Computed volume per atom and minimum direct gap, crystals of space group P4/mmm

The table below lists the volume per atom and minimum direct gap of 10 crystals of space group P4/mmm, which we calculate with r2SCAN in the unnamed code. The formula gives the mean atomic mass, so no calculation enters it.

| crystal | volume per atom (Å³) | minimum direct gap (eV) | mean atomic mass (u) |
|---|---|---|---|
| CaZrAl2O6 | 9.7 | 2.85 | 28.1 |
| Cd2AgCCl | 18.4 | 1.03 | 76.0 |
| Zr3TiO8 | 10.6 | 1.89 | 37.5 |
| Ce3HfO8 | 12.7 | 2.20 | 60.6 |
| SrZr2SnO6 | 14.3 | 3.31 | 48.5 |
| KScTi2O6 | 11.3 | 2.27 | 27.6 |
| NaCa2Nb3O10 | 14.1 | 2.52 | 33.9 |
| Ba3ZnN2O | 22.1 | 0.67 | 74.5 |
| Ca2GaSbO6 | 11.8 | 2.85 | 36.8 |
| SrCaO2 | 15.6 | 3.86 | 39.9 |

The volume per atom ranges from 9.7 Å³ for CaZrAl2O6 to 22.1 Å³ for Ba3ZnN2O. Most crystals that have a larger volume per atom also show a higher mean atomic mass.

Compare NaCa2Nb3O10 with Zr3TiO8: NaCa2Nb3O10 has the larger volume per atom, 14.1 Å³ against 10.6 Å³, while its mean atomic mass of 33.9 u is lower than the 37.5 u of Zr3TiO8. Averaging the volume per atom gives 11.5 Å³ over the 3 crystals that contain zirconium and 15.1 Å³ over the others.